Calculated band gap, ionisation energy and electron affinity of films with (100) faces

This memo covers 8 films with (100) faces. Their band gap, ionisation energy and electron affinity were calculated with the unnamed plane-wave code using r2SCAN+SOC, and the results are tabulated below. All structures were first relaxed at the r2SCAN level.

| crystal | crystal structure | film | band gap (eV) | ionisation energy (eV) | electron affinity (eV) |
|---|---|---|---|---|---|
| YAl2N3(100) | P2_1/m | 11.1 Å | 0.25 | 2.8 | 2.558 |
| Cu2GeS3(100) | Imm2 | 9.4 Å | 0.40 | 5.3 | 4.888 |
| Cu2SnTe3(100) | Imm2 | 4.3 Å | 0.47 | 4.7 | 4.186 |
| ThSbTe(100) | P4/nmm | 8.8 Å | 0.52 | 4.4 | 3.872 |
| LaBC(100) | I4mm | 8.0 Å | 0.57 | 1.9 | 1.349 |
| Cu2SiTe3(100) | Imm2 | 4.2 Å | 0.88 | 4.7 | 3.863 |
| Ag2S(100) | P4_32_12 | 8.9 Å | 1.21 | 5.7 | 4.456 |
| BaZn2P2(100) | I4/mmm | 4.0 Å | 1.55 | 3.6 | 2.031 |

- Crystals whose electron affinity is larger mostly show a higher ionisation energy as well.
- YAl2N3(100) and BaZn2P2(100) are an exception: the electron affinity of YAl2N3(100) is larger (2.558 eV against 2.031 eV), but its ionisation energy of 2.8 eV is lower than that of BaZn2P2(100) (3.6 eV).
- For the 3 entries that contain copper, the mean electron affinity is 4.312 eV. The remaining entries have a mean of 2.853 eV.
- The electron affinity ranges from 1.349 eV for LaBC(100) to 4.888 eV for Cu2GeS3(100).